This entry lists 7 crystals of space group P-4m2 together with their formation energy and lattice parameter a, which I obtained from BEEF-vdW calculations in VASP. I did not calculate the mean atomic mass. It comes from the chemical formula alone.

| crystal | formation energy (eV/atom) | mean atomic mass (u) | a (Å) |
|---|---|---|---|
| Pt2WMo5 | -0.06 | 131.72 | 5.0129 |
| TaPt2W5 | -0.02 | 186.29 | 5.0671 |
| NbPt2Mo5 | -0.14 | 120.35 | 5.0450 |
| Ta5Pt2W | -0.30 | 184.84 | 5.1761 |
| InCuSe2 | -0.44 | 84.08 | 4.2090 |
| CuInS2 | -0.54 | 60.62 | 3.9968 |
| TaPt2Mo5 | -0.14 | 131.36 | 5.0342 |

As a rule, a higher formation energy goes with a higher mean atomic mass in this table. Compare NbPt2Mo5 with Ta5Pt2W: the first has the higher formation energy (-0.14 eV/atom against -0.30 eV/atom) and still the lower mean atomic mass (120.35 u against 184.84 u). Mean formation energy: -0.11 eV/atom over the 3 crystals that contain molybdenum, -0.33 eV/atom over the rest.